### Crystals that contain silver: net spin moment per atom and density of states near the Fermi level

The table lists the net spin moment per atom and density of states near the Fermi level of 7 crystals that contain silver, all calculated with PBEsol in the unnamed plane-wave code.

```
crystal    structure  net moment per atom (μB)  DOS within 0.2 eV of the Fermi level (states/eV per atom)
CoAg2Sn           Pm                     0.342                                                      0.779
CuAgRhRu       F-43m                     0.291                                                      1.463
CoCuAg          P3m1                     0.533                                                      0.862
Fe3Ag3Sb2       P4mm                     0.865                                                      0.502
Ni3Ag4Mo         R3m                     0.143                                                      0.976
V2AgSb3        P-4m2                     0.328                                                      0.568
CrAg2O2        P-3m1                     0.541                                                      0.508
```

The net spin moment per atom is largest for Fe3Ag3Sb2 and smallest for Ni3Ag4Mo: 0.865 μB against 0.143 μB. On the whole, the crystals with the larger net spin moment per atom have the lower density of states near the Fermi level. Compare CoCuAg and V2AgSb3. The net spin moment per atom of CoCuAg is larger, 0.533 μB against 0.328 μB, but its density of states near the Fermi level is higher: 0.862 states/eV per atom against 0.568 states/eV per atom.